Films with (001) faces, calculated work function and density of states near the Fermi level

For 13 films with (001) faces, the work function and density of states near the Fermi level were calculated at the RPBE level in GPAW. The results are tabulated below. The structures were not relaxed in these runs. They had been relaxed earlier with PBEsol.

```
crystal       crystal structure                     film  work function (eV)  DOS within 0.2 eV of the Fermi level (states/eV per atom)
HfN(001)              rock salt                   13.5 Å                2.08                                                      0.266
TiGaN2(001)                   –   8 Å, Ti at the surface                2.16                                                      0.410
Co(001)                     fcc                    3.5 Å                3.19                                                      1.220
NbC(001)              rock salt                   11.1 Å                3.49                                                      0.356
TiSi2(001)                    –  11 Å, Ti at the surface                3.59                                                      0.583
BeAu(001)                 P2_13                    4.7 Å                3.71                                                      0.288
MnS(001)                      –  12 Å, Mn at the surface                3.76                                                      0.583
PbBi(001)             rock salt                   16.0 Å                3.90                                                      0.733
Al2Cu(001)                 Immm                   16.6 Å                4.03                                                      0.320
TiSi(001)                  Pnma                    5.0 Å                4.20                                                      1.193
WMo2Si6(001)               Immm                    9.6 Å                4.66                                                      0.497
Au(001)                     fcc                   10.2 Å                4.85                                                      0.259
Co3Ru2(001)                   –   9 Å, Ru at the surface                4.91                                                      1.388
```

Co3Ru2(001) came out with the largest work function, 4.91 eV. At the other end, HfN(001) gave 2.08 eV. Across these crystals, the density of states near the Fermi level gave no useful indication of the work function.